The following table gives volume per atom, lattice parameter b and density for 10 crystals of space group Pmmm, as calculated by SIESTA at the revPBE level. Calculations like these do not establish that every listed crystal can be made. Some are known only on paper.

| crystal | volume per atom (Å³) | b (Å) | density (g/cm³) |
|---|---|---|---|
| KNaTaNbO6 | 13.03 | 5.690 | 5.5 |
| Y3InN4 | 14.63 | 4.911 | 6.2 |
| BaSrZrTiO6 | 13.97 | 5.806 | 5.5 |
| TiAlCoCu | 13.44 | 4.107 | 6.1 |
| SrNiSO | 18.94 | 4.124 | 4.3 |
| SrCuSO | 19.14 | 4.358 | 4.3 |
| Al3InN4 | 9.82 | 4.309 | 5.3 |
| TiAlCoIr | 13.80 | 4.067 | 9.8 |
| TiAlCoNi | 12.89 | 4.142 | 6.2 |
| SrCoSO | 18.86 | 4.150 | 4.3 |

The largest lattice parameter b in the table is that of BaSrZrTiO6 (5.806 Å), the smallest that of TiAlCoIr (4.067 Å). The values of density give no clear indication of lattice parameter b here.